Young's modulus, elastic constant C44 and density of crystals of space group Pm-3m

Calculations with r2SCAN in the unnamed plane-wave code gave the Young's modulus, elastic constant C44 and density of 15 crystals of space group Pm-3m, which are listed in the table.

| crystal | Young's modulus (GPa) | C44 (GPa) | density (g/cm³) |
|---|---|---|---|
| ZrV3N4 | 436 | 141 | 6.5 |
| GdB6 | 263 | 57 | 5.4 |
| CaSn3Se3S | 77 | 19 | 5.2 |
| Mg3InC | 107 | 44 | 3.7 |
| NbV3C4 | 539 | 200 | 6.4 |
| La3AlN | 112 | 42 | 5.7 |
| NbO | 396 | 125 | 7.2 |
| TaMo3C4 | 470 | 148 | 10.2 |
| Sn3PbS4 | 82 | 20 | 5.7 |
| Sc3ZrN4 | 425 | 176 | 5.1 |
| Zr3TaC4 | 469 | 187 | 8.4 |
| Na3TlTe3 | 18 | 3 | 4.4 |
| TaO | 443 | 146 | 13.2 |
| Sc3TiN4 | 438 | 187 | 4.6 |
| TaV3C4 | 556 | 205 | 8.3 |

The density ranged from 3.7 g/cm³ for Mg3InC to 13.2 g/cm³ for TaO. A higher Young's modulus tended to go with a higher density in this table. Sc3TiN4 and La3AlN did not fit this. The Young's modulus of Sc3TiN4 was higher (438 GPa against 112 GPa), but its density, 4.6 g/cm³, was lower than the 5.7 g/cm³ of La3AlN.